### Films with (11-20) faces compared by density of states near the Fermi level and work function

This table holds density of states near the Fermi level and work function for 16 films with (11-20) faces. The values come from PBE calculations run in SIESTA 5.4.2. Structural relaxation was done beforehand, with PBEsol.

```
crystal	crystal structure	film	DOS within 0.2 eV of the Fermi level (states/eV per atom)	work function (eV)
YSc(11-20)	WC type	10.3 Å	1.98	2.218
AlCo(11-20)	WC type	4.1 Å	1.30	3.866
OsMo(11-20)	WC type	5.5 Å	0.92	4.035
NbN(11-20)	NiAs type	5.9 Å	0.71	3.533
PdPtTe2(11-20)	P-3m1	10.5 Å	0.56	4.585
CoPdO2(11-20)	R-3m	8.4 Å	0.52	4.481
TaN(11-20)	WC type	8.8 Å	0.50	4.102
CoNiSi4(11-20)	R-3m	3.8 Å	0.50	4.438
TiNiSi4(11-20)	R-3m	7.3 Å	0.47	4.384
NbVN2(11-20)	P3m1	4.6 Å	0.47	3.403
Ni2AsP(11-20)	P-6m2	7.0 Å	0.43	4.872
Ti2S2O(11-20)	P-6m2	8.4 Å	0.35	4.228
TaSiC2(11-20)	P6_3mc	8.0 Å	0.32	3.659
Li3GaIn(11-20)	R3m	9.0 Å	0.30	3.489
HfTiCN(11-20)	R3m	7.8 Å	0.28	2.956
AlB2(11-20)	P6/mmm	10.5 Å	0.17	4.637
```

Of all entries, Ni2AsP(11-20) has the largest work function (4.872 eV) and YSc(11-20) the smallest work function (2.218 eV). Knowing the density of states near the Fermi level of a crystal in this table tells little about its work function. Of the crystals in the table, 3 contain nickel. Their mean work function is 4.565 eV, and that of the others is 3.784 eV.